Band gaps across crystals that contain aluminium

Table entries give the band gaps for 9 crystals that contain aluminium. These values come from revTPSS calculations carried out in VASP 6.6.1. The crystal structures had been relaxed with PBE before these calculations. Unlike the other columns, the mean atomic mass comes from the formula alone.

```
crystal         structure  mean atomic mass (u)  band gap (eV)
TiAlBi2O6          P4/mmm                  58.9            0.0
Ti3Al4W9               C2                 119.1            0.0
MgAl10In             C2/m                  34.1            0.0
AlGa2Sb3             Imm2                  88.6            0.4
AlBiO4             P3_121                  50.0            1.4
ZnAlGaO4              R3m                  32.3            1.8
Al2GaBN4             P3m1                  23.8            3.2
Li2Al2SiGe3O12         P1                  25.3            3.8
YAlSi2O7             C2/m                  25.8            4.6
```

In general, the mean atomic mass falls as the band gap rises, though not in every case. The tendency does not hold for AlGa2Sb3 and MgAl10In. Of the two, AlGa2Sb3 has the larger band gap, at 0.4 eV compared with 0.0 eV. Its mean atomic mass, however, is higher: 88.6 u compared with 34.1 u.

The calculations leave open whether all of these crystals can be made. Some exist only on paper.